How crystals of space group R-3 compare in Poisson's ratio, density and transverse speed of sound

Calculations with PBE in GPAW supply the Poisson's ratio, density and transverse speed of sound of 6 crystals of space group R-3, which the following table sets side by side.

```json
[
  {"crystal": "Si", "Poisson's ratio": 0.187, "density (g/cm³)": 2.6, "transverse speed of sound (km/s)": 5.0},
  {"crystal": "CdSnS3", "Poisson's ratio": 0.411, "density (g/cm³)": 4.8, "transverse speed of sound (km/s)": 1.5},
  {"crystal": "ScGaF6", "Poisson's ratio": 0.036, "density (g/cm³)": 3.2, "transverse speed of sound (km/s)": 2.9},
  {"crystal": "La2TiPbO6", "Poisson's ratio": 0.306, "density (g/cm³)": 6.8, "transverse speed of sound (km/s)": 2.5},
  {"crystal": "Ge", "Poisson's ratio": 0.216, "density (g/cm³)": 5.6, "transverse speed of sound (km/s)": 2.6},
  {"crystal": "AlInF6", "Poisson's ratio": 0.060, "density (g/cm³)": 4.0, "transverse speed of sound (km/s)": 2.9}
]
```

Crystals with a higher transverse speed of sound mostly have a lower density. Compare La2TiPbO6 with CdSnS3. The transverse speed of sound is higher for La2TiPbO6, 2.5 km/s against 1.5 km/s, and still the density of La2TiPbO6 is higher: 6.8 g/cm³ against 4.8 g/cm³. The density ranges from 2.6 g/cm³ for Si up to 6.8 g/cm³ for La2TiPbO6.